# Calculated minimum direct gap and effective electron mass of crystals that contain phosphorus

For 16 crystals that contain phosphorus, the minimum direct gap and effective electron mass were calculated with TASK, using GPAW 26.7.0. The values are collected below. Structural relaxation was done first, with r2SCAN, and the calculations here were run on the resulting structures. The column for mean atomic mass is taken from the formula alone.

```json
[
  {"crystal": "AgPO3 (R-3)", "minimum direct gap (eV)": 2.38, "mean atomic mass (u)": 37, "electron mass (mₑ)": 0.462},
  {"crystal": "AlIn2As2P (Imm2)", "minimum direct gap (eV)": 1.77, "mean atomic mass (u)": 73, "electron mass (mₑ)": 0.116},
  {"crystal": "Ca2ZnP2 (I4/mmm)", "minimum direct gap (eV)": 2.17, "mean atomic mass (u)": 41, "electron mass (mₑ)": 0.470},
  {"crystal": "Na2Mg2SbP (P4mm)", "minimum direct gap (eV)": 2.40, "mean atomic mass (u)": 41, "electron mass (mₑ)": 0.459},
  {"crystal": "SrAl2P2 (P6_3/mmc)", "minimum direct gap (eV)": 2.34, "mean atomic mass (u)": 41, "electron mass (mₑ)": 0.408},
  {"crystal": "Rb2Mg2SbP (P4mm)", "minimum direct gap (eV)": 2.84, "mean atomic mass (u)": 62, "electron mass (mₑ)": 0.412},
  {"crystal": "AlP (wurtzite)", "minimum direct gap (eV)": 3.81, "mean atomic mass (u)": 29, "electron mass (mₑ)": 0.317},
  {"crystal": "Cs2Mg2SbP (P4mm)", "minimum direct gap (eV)": 2.52, "mean atomic mass (u)": 78, "electron mass (mₑ)": 0.403},
  {"crystal": "ZnP2 (P2_1/c)", "minimum direct gap (eV)": 1.34, "mean atomic mass (u)": 42, "electron mass (mₑ)": 0.360},
  {"crystal": "InP (wurtzite)", "minimum direct gap (eV)": 1.85, "mean atomic mass (u)": 73, "electron mass (mₑ)": 0.118},
  {"crystal": "BP (wurtzite)", "minimum direct gap (eV)": 2.81, "mean atomic mass (u)": 21, "electron mass (mₑ)": 0.324},
  {"crystal": "Ba3P4 (Fdd2)", "minimum direct gap (eV)": 1.02, "mean atomic mass (u)": 77, "electron mass (mₑ)": 0.692},
  {"crystal": "B3AsP2 (P3m1)", "minimum direct gap (eV)": 3.12, "mean atomic mass (u)": 28, "electron mass (mₑ)": 0.289},
  {"crystal": "In4Cu2AsPSe4 (C222)", "minimum direct gap (eV)": 0.38, "mean atomic mass (u)": 84, "electron mass (mₑ)": 0.063},
  {"crystal": "CdP2 (P2_1/c)", "minimum direct gap (eV)": 1.21, "mean atomic mass (u)": 58, "electron mass (mₑ)": 0.299},
  {"crystal": "BP (zinc blende)", "minimum direct gap (eV)": 3.56, "mean atomic mass (u)": 21, "electron mass (mₑ)": 0.291}
]
```

The largest minimum direct gap in the set belongs to AlP at 3.81 eV, the smallest to In4Cu2AsPSe4 at 0.38 eV. In most cases a crystal whose mean atomic mass is higher than another's has a minimum direct gap that is smaller. This does not hold for Cs2Mg2SbP against ZnP2. With 78 u its mean atomic mass is higher than the 42 u of ZnP2, but its minimum direct gap is larger: 2.52 eV compared with 1.34 eV. The same holds for Rb2Mg2SbP against AgPO3. With 62 u, the mean atomic mass of Rb2Mg2SbP is higher than that of AgPO3 (37 u), and still the minimum direct gap of Rb2Mg2SbP, 2.84 eV, is larger than that of AgPO3, 2.38 eV. For Cs2Mg2SbP the mean atomic mass is 78 u and the minimum direct gap 2.52 eV. For Ba3P4 the mean atomic mass is about the same, 77 u, but the minimum direct gap is 1.02 eV.